Crystals that contain tungsten: maximum atomic spin moments

For 10 crystals that contain tungsten, maximum atomic spin moments were calculated with PBE, using GPAW. The table gives the results. All crystals were relaxed with PBEsol first. The mean atomic mass is not a calculated result. It follows from the formula.

| crystal | structure | mean atomic mass (u) | max. spin moment of an atom (μB) |
|---|---|---|---|
| AlFe2W | Heusler | 80.6 | 0.519 |
| Ba2CuWO6 | I4/mmm | 61.8 | 0.598 |
| HfTi2WO8 | Cmm2 | 48.8 | 0.624 |
| Co7W3Mo3 | R3m | 96.3 | 0.769 |
| Ir2WMoO8 | P-1 | 66.0 | 1.030 |
| CoW5 | Cmmm | 163.0 | 1.294 |
| FeCoNiW | Cmme | 89.3 | 1.721 |
| MnW2Si | Heusler | 112.7 | 1.741 |
| MnW2B2 | P4/mbm | 88.8 | 1.742 |
| FeWO4 | P2/c | 50.6 | 3.495 |

Across these crystals, mean atomic mass does not follow maximum atomic spin moment in any clear way. Of all entries, FeWO4 shows the largest maximum atomic spin moment (3.495 μB) and AlFe2W the smallest (0.519 μB).